The table lists defect formation energy and density of states near the Fermi level for 9 point defects in crystals that contain zinc. All values were calculated with PBEsol in VASP 6.6.1.

```
crystal      crystal structure                                                       defect  defect formation energy (eV)  DOS within 0.4 eV of the Fermi level (states/eV per atom)
Ti2ZnSn                   Pmmm                                 Ti vacancy, cell of 31 atoms                          1.51                                                        0.8
ZrZn2              cubic Laves                             B interstitial, cell of 25 atoms                          1.29                                                        0.8
ZnFe2Ni3                  Pmmm  Zn-on-Ni antisite (next to 8 Fe and 4 Ni), cell of 36 atoms                          0.15                                                        0.8
ScTaZnRe                 F-43m                                 Zn vacancy, cell of 31 atoms                          1.56                                                        0.7
ZnPdRuPb                  P4mm                          Pb-on-Ru antisite, cell of 32 atoms                          1.32                                                        0.5
LiZn                 CsCl type                                 Li vacancy, cell of 31 atoms                          0.72                                                        0.3
ZnCu2                   I4/mmm                             N interstitial, cell of 28 atoms                          1.89                                                        0.3
ZnAl3C3                    R3m                             N interstitial, cell of 29 atoms                         −0.61                                                        0.2
Zn3Al2Ge3N8               Cmm2                   Ge vacancy (site 2 of 2), cell of 31 atoms                          4.49                                                        0.1
```

The highest defect formation energy belongs to the Ge vacancy in Zn3Al2Ge3N8. The lowest belongs to the N interstitial in ZnAl3C3. In these data, the density of states near the Fermi level does not follow the defect formation energy in any clear way. The defects are neutral. Their energies are for atoms exchanged with the pure elements.